### Calculated minimum direct gap and ionisation energy of films that contain fluorine

Below are 14 films that contain fluorine with their minimum direct gap and ionisation energy. All values were calculated with LDA using VASP. All geometries were relaxed with PBEsol first, and the values here were calculated on those.

```
crystal         crystal structure                    film  minimum direct gap (eV)  ionisation energy (eV)
CdPbF4(001)                     –  8 Å, Cd at the surface                      3.9                     7.6
BaCdAsF(100)               P4/nmm                   8.8 Å                      0.9                     3.8
NaAsF6(001)                 Fm-3m                  12.1 Å                      4.9                    10.0
PbClF(100)                 P4/nmm                   6.1 Å                      3.4                     6.5
CsF(110)                rock salt                  10.5 Å                      4.5                     5.5
Sr2Ca2H7F(010)                  –  14 Å, F at the surface                      2.7                     4.0
LaTeF(100)                 P4/nmm                  10.6 Å                      1.2                     4.5
SrCa2F6(100)               I4/mmm                   7.8 Å                      5.8                     7.1
SnF2(001)                P4_12_12                  10.2 Å                      2.8                     5.7
SrCdF4(11-20)                R-3m                   7.9 Å                      4.2                     7.0
PbF2(001)                       –  8 Å, Pb at the surface                      4.5                     6.7
SnPbF4(001)                     –  8 Å, Sn at the surface                      4.0                     6.6
BaIF(100)                  P4/nmm                  13.8 Å                      3.7                     5.4
SrPbF4(001)                     –  8 Å, Sr at the surface                      4.6                     6.6
```

NaAsF6(001) comes out on top for ionisation energy with 10.0 eV, while BaCdAsF(100) sits at the bottom with 3.8 eV. There is a general tendency here: the ionisation energy is mostly higher where the minimum direct gap is larger.

SrPbF4(001) doesn't follow this tendency: its minimum direct gap is larger than that of CdPbF4(001) (4.6 eV against 3.9 eV), yet its ionisation energy is lower (6.6 eV against 7.6 eV). CsF(110) and SnPbF4(001) also go against the trend. CsF(110) has the larger minimum direct gap (4.5 eV against 4.0 eV), yet its ionisation energy is lower (5.5 eV against 6.6 eV).